Below are 13 crystals that contain yttrium. For each, the table gives transverse speed of sound, density and shear modulus, calculated with PBEsol in the unnamed code.

```
crystal     structure  transverse speed of sound (km/s)  density (g/cm³)  shear modulus (GPa)
Ce2YO3          P-3m1                             3.403              8.0                92.93
YAl3O6             R3                             4.796              4.6               105.72
LaY2Cu3O6        C2/m                             2.475              5.3                32.19
Y3AlO6             R3                             3.685              5.2                70.46
Lu3YO6             Pm                             2.275              9.3                48.09
YSc3Pt4Bi4      P-43m                             2.049             11.1                46.70
YAl2InN4        P-42m                             3.346              4.9                54.84
LaLu2YO6           Pm                             2.329              8.2                44.61
Lu3YO6             R3                             2.855              8.7                70.50
Y2ScGaN4          R3m                             3.694              5.9                80.44
YSc2InAs4      I4/mmm                             2.715              5.6                41.54
YAgSi           P-62m                             3.087              6.5                61.50
Y4HfN5           I4/m                             4.394              7.4               142.68
```

There is a tendency here. Crystals with a higher transverse speed of sound mostly show a higher shear modulus too. LaY2Cu3O6 goes against this. Its transverse speed of sound is higher than that of YSc3Pt4Bi4, 2.475 km/s against 2.049 km/s. Yet its shear modulus is lower: 32.19 GPa against 46.70 GPa. Group the crystals by whether they contain nitrogen. There are 3 that do, with a mean shear modulus of 92.65 GPa. The others have a mean of 61.42 GPa.